Calculations with PBE in VASP give the shear modulus, transverse speed of sound and density for each of the 7 crystals that contain titanium in the table.

```
crystal,structure,shear modulus (GPa),transverse speed of sound (km/s),density (g/cm³)
Ti2AlCu,Pmmm,53,3.244,5.061
Ba2SrTi3O9,P3m1,42,2.761,5.483
BaSrZrTiO6,F-43m,93,4.090,5.586
TiZn,R-3m,43,2.693,5.877
Ti3TaC4,Pm-3m,193,5.115,7.383
HfTiB4,Immm,246,5.546,8.010
TiRh3,Cu3Au type,127,3.489,10.396
```

Of the crystals in the table, TiRh3 has the highest density (10.396 g/cm³) and Ti2AlCu has the lowest density (5.061 g/cm³). As a tendency, a higher shear modulus goes with a higher density. A few crystals may depart from it. An exception can be seen in Ti2AlCu and Ba2SrTi3O9. With a shear modulus of 53 GPa against 42 GPa, Ti2AlCu has the higher shear modulus, and still its density is lower: 5.061 g/cm³ against 5.483 g/cm³ for Ba2SrTi3O9.

Because PBE usually gives slightly larger volumes than measured, the densities here are likely slightly too low.